Mean nearest-neighbour distance, density of states near the Fermi level and density of crystals of three elements

The table below lists mean nearest-neighbour distance, density of states near the Fermi level and density for 12 crystals of three elements, calculated with r2SCAN in VASP 6.6.1.

| crystal | mean nearest-neighbour distance (Å) | DOS within 0.2 eV of the Fermi level (states/eV per atom) | density (g/cm³) |
|---|---|---|---|
| SrNi2As2 (I4/mmm) | 2.533 | 0.607 | 6.5 |
| Al4CuRh (Cmmm) | 2.521 | 0.363 | 4.6 |
| Ta2Si3C5 (R3m) | 1.811 | 0.422 | 6.8 |
| Ga2PN (P4/mmm) | 2.366 | 0.397 | 5.7 |
| Al4CuPt (I422) | 2.561 | 0.363 | 6.7 |
| Ga4Te3S3 (Immm) | 2.629 | 0.391 | 5.6 |
| LaNi3B2 (P6/mmm) | 2.273 | 0.687 | 7.9 |
| TiAl6Ni (C2/m) | 2.616 | 0.372 | 3.8 |
| HgZnTe2 (P4/mmm) | 2.944 | 0.402 | 8.3 |
| LiScSn (half-Heusler) | 2.737 | 0.156 | 4.5 |
| RuWN (P4/nmm) | 2.308 | 0.683 | 14.3 |
| Ti3MoN2 (Imm2) | 2.026 | 0.667 | 5.9 |

Density generally follows density of states near the Fermi level: crystals whose density of states near the Fermi level is higher mostly have a higher density. Compare Ga2PN and Al4CuPt: Ga2PN has the higher density of states near the Fermi level (0.397 states/eV per atom, 0.363 states/eV per atom), yet its density of 5.7 g/cm³ is lower than that of Al4CuPt, 6.7 g/cm³.